Using VASP 6.6.1 at the PBEsol level, we calculated the band gap, mean nearest-neighbour distance and density of 12 crystals that contain lanthanum. The values are listed below. Unlike the other columns, the mean atomic mass was not calculated. It is fixed by the formula of each crystal.

```
crystal,band gap (eV),mean nearest-neighbour distance (Å),density (g/cm³),mean atomic mass (u)
KLaSn2Se6 (P4/mmm),0.00,2.84,5.15,89
La2LuScO6 (P-6m2),3.14,2.17,6.44,59
La2ScAlO6 (P2_1/c),4.30,2.03,6.20,45
La3TaO7 (C222_1),3.57,2.15,7.20,65
LaYRu6Si4 (P6/mmm),0.00,2.54,8.16,79
LaPtBi (half-Heusler),0.00,2.97,11.16,181
BaLaFe2O6 (Fm-3m),0.00,2.09,7.01,48
LaZn3Pb2 (P6/mmm),0.00,2.99,8.86,125
La2ScTiO6 (Fm-3m),0.00,2.12,6.21,47
La2AlGaS6 (P4/mmm),0.00,2.51,4.68,57
La2Sn5Pb (Pmmm),0.00,3.34,8.31,135
LaZn2Ni (Cmmm),0.00,2.61,7.28,82
```

Crystals with a higher density tend to have a higher mean atomic mass as well, although the trend is not perfect. The trend does not hold everywhere. Compare BaLaFe2O6 and KLaSn2Se6, with a density of 7.01 g/cm³ and 5.15 g/cm³ respectively. Although BaLaFe2O6 has the higher density, its mean atomic mass of 48 u is lower than the 89 u found for KLaSn2Se6. KLaSn2Se6 is less dense than BaLaFe2O6 even though its atoms are heavier. The reason is its larger volume per atom, 28.68 Å³ against 11.46 Å³, since density is simply mean atomic mass divided by volume per atom. The same is true of La2ScAlO6 and La2AlGaS6. With a density of 6.20 g/cm³, La2ScAlO6 sits above La2AlGaS6 at 4.68 g/cm³, yet the mean atomic mass of La2ScAlO6 (45 u) is lower than that of La2AlGaS6 (57 u). Although the atoms of La2AlGaS6 are heavier, it is the less dense of the two because they take up more room: a volume per atom of 20.12 Å³ against 11.94 Å³ for La2ScAlO6. Since density is the mean atomic mass divided by the volume per atom, this accounts for the difference.

Band gaps from PBEsol are normally underestimated when compared with measurement.